**Table of density of states near the Fermi level and net spin moment per atom for crystals that contain iron**

Calculations with MS2 in VASP supplied the density of states near the Fermi level and net spin moment per atom shown below for 17 crystals that contain iron. The calculations start from structures relaxed beforehand with PBE. The mean atomic mass requires no calculation beyond the formula itself.

| crystal | structure | DOS within 0.2 eV of the Fermi level (states/eV per atom) | mean atomic mass (u) | net moment per atom (μB) |
|---|---|---|---|---|
| K2FeCuF6 | P4/mmm | 0.26 | 31 | 0.163 |
| FeB | Pnma | 0.58 | 33 | 0.594 |
| CrInFeO4 | R3m | 0.65 | 41 | 1.070 |
| FeCoNi2B2 | Fmm2 | 0.53 | 42 | 0.674 |
| LuCrFeO4 | R3m | 0.48 | 50 | 1.080 |
| Fe2RuBiO6 | R3 | 0.76 | 52 | 0.164 |
| FeCo | CsCl type | 0.47 | 57 | 2.368 |
| FeCo3 | Cu3Au type | 0.64 | 58 | 1.969 |
| Ba2TaFeO6 | P4/mmm | 0.17 | 61 | 0.458 |
| Y4MgScFe2 | R-3m | 1.07 | 67 | 0.445 |
| K2FeCuBr6 | P4/mmm | 0.24 | 68 | 0.318 |
| FeCuSe2 | P3m1 | 1.05 | 69 | 0.990 |
| FeCu2SnSe4 | I-42m | 0.13 | 77 | 0.484 |
| FeNi3Pt | I4mm | 0.78 | 85 | 1.095 |
| Mn3FeSb4 | P2/m | 0.45 | 88 | 1.498 |
| FeCoNi3Pt3 | P-4m2 | 0.50 | 110 | 1.086 |
| Ca2FeMoBi4 | P-4m2 | 0.52 | 133 | 0.395 |

The net spin moment per atom and the mean atomic mass show no clear relation in this table. Averaged over the 4 crystals that contain cobalt, the net spin moment per atom is 1.524 μB. The remaining crystals average 0.673 μB. Calculations of this kind do not show whether all of these crystals can be made, and some exist only on paper.